## A table of crystals of space group P4mm with their degree of spin polarisation near the Fermi level and maximum atomic spin moment

The table lists 17 crystals of space group P4mm with their degree of spin polarisation near the Fermi level and maximum atomic spin moment, calculated with LDA in SIESTA. Before these calculations, the crystal structures had been relaxed with PBEsol.

| crystal | degree of spin polarisation (%) | max. spin moment of an atom (μB) |
|---|---|---|
| ZnCo3Ni3Pd | 71.42 | 1.679 |
| Co3NiCu5Pt | 65.14 | 1.584 |
| Mg2Fe3Co3C2 | 60.27 | 1.355 |
| CoNiCu3Pt | 60.06 | 1.651 |
| Fe5Co3NiPt | 58.72 | 2.682 |
| Co3Cu3Pt2 | 52.32 | 1.630 |
| Mn5Co3NiPt | 47.98 | 3.232 |
| CoNi3Pt4 | 43.92 | 1.743 |
| Fe3NiPtIr | 40.90 | 2.942 |
| FeNi3Pt4 | 36.22 | 2.913 |
| Ni3PdPt4 | 31.94 | 0.603 |
| MnFe2Pd5Pt2 | 26.88 | 3.767 |
| Mn3CoNiPt | 13.56 | 3.628 |
| MnNi3Pt4 | 11.08 | 3.228 |
| HfTiAg3 | 3.19 | 0.474 |
| CoNiPtRu3 | 1.89 | 0.760 |
| HfTiCu3 | 0.86 | 0.237 |

Knowing the maximum atomic spin moment of a crystal in this table says little about its degree of spin polarisation near the Fermi level. With maximum atomic spin moments of 3.232 μB and 3.228 μB, Mn5Co3NiPt and MnNi3Pt4 are almost equal in this respect. Their degrees of spin polarisation near the Fermi level, 47.98 % and 11.08 %, are not.